Calculated values of maximum shift of a host atom, density of states near the Fermi level and defect formation energy for point defects in crystals that contain nickel

For 8 point defects in crystals that contain nickel, I calculated the maximum shift of a host atom, density of states near the Fermi level and defect formation energy with PBEsol as implemented in the unnamed code. The results are collected in the following table.

```
crystal      crystal structure                                                                      defect  max. shift of a host atom (Å)  DOS within 0.4 eV of the Fermi level (states/eV per atom)  defect formation energy (eV)
NiTe                 NiAs type  B interstitial, +0.5% biaxial strain in the (0001) plane, cell of 33 atoms                            1.0                                                       0.60                          2.78
Ti6Ni16Ge7               Fm-3m                                           Ni interstitial, cell of 30 atoms                            0.5                                                       0.67                         −0.29
Ti2CoNi2Si4               P3m1                        Ni vacancy (next to 5 Si and 3 Ti), cell of 35 atoms                            0.2                                                       0.38                          2.22
Al5Co2Ni3                 Cmmm                           Al-on-Ni antisite (site 1 of 2), cell of 40 atoms                            0.1                                                       0.47                          1.68
Ni3Sn                     Pmmn                                  Ni vacancy (site 1 of 2), cell of 31 atoms                            0.1                                                       0.81                          0.56
Fe2Ni                     Immm                                                Fe vacancy, cell of 26 atoms                            0.1                                                       1.02                          1.81
FeNi2Pt                   Cmmm                                                Fe vacancy, cell of 31 atoms                            0.0                                                       1.01                          1.37
FeNi4Pd2Pt                P4mm                  Ni vacancy (next to 4 Ni, 4 Pd and 4 Pt), cell of 31 atoms                            0.0                                                       1.18                          1.55
```

In this set, the density of states near the Fermi level is highest for the Ni vacancy in FeNi4Pd2Pt and lowest for the Ni vacancy in Ti2CoNi2Si4. The maximum shift of a host atom and the density of states near the Fermi level mostly move in opposite directions in this table: a larger maximum shift of a host atom usually goes with a lower density of states near the Fermi level. The tendency does not hold for the B interstitial in NiTe and the Ni vacancy in Ti2CoNi2Si4. The maximum shift of a host atom of the B interstitial in NiTe is larger (1.0 Å, against 0.2 Å for the Ni vacancy in Ti2CoNi2Si4). Its density of states near the Fermi level is higher (0.60 states/eV per atom, against 0.38 states/eV per atom).